A comparison of maximum atomic spin moment and maximum gap near the Fermi level across point defects in crystals that contain silicon

This table collects calculated maximum atomic spin moment and maximum gap near the Fermi level for 7 point defects in crystals that contain silicon. The calculations were carried out in the unnamed plane-wave code with r2SCAN+D3(BJ). Prior to the calculations reported here, each structure was relaxed with PBEsol.

```
crystal     crystal structure                                      defect  max. spin moment of an atom (μB)  max. gap near the Fermi level (eV)
Si2N2O                 Cmc2_1                 N vacancy, cell of 29 atoms                               0.1                               1.853
SiGeSn2O8                  P2                  Al-doped, cell of 48 atoms                               0.1                               2.839
Mg2HfSiO6                  R3                  Sb-doped, cell of 40 atoms                               0.2                               2.533
SiGeO4                 C222_1                  Al-doped, cell of 24 atoms                               0.2                               4.829
ThHfSi2O8               I-4m2                   F-doped, cell of 36 atoms                               0.2                               4.463
SiGe3Sn2N8                 Cm  Sn vacancy (4-fold site), cell of 27 atoms                               0.6                               0.398
Y2SiGeO7                   Cm                Si vacancy, cell of 54 atoms                               1.1                               2.926
```

Al-doped SiGeO4 comes out with the largest maximum gap near the Fermi level in the table, 4.829 eV, whilst the Sn vacancy in SiGe3Sn2N8 has the smallest maximum gap near the Fermi level, 0.398 eV. No clear trend links the maximum atomic spin moment to the maximum gap near the Fermi level in this set of results.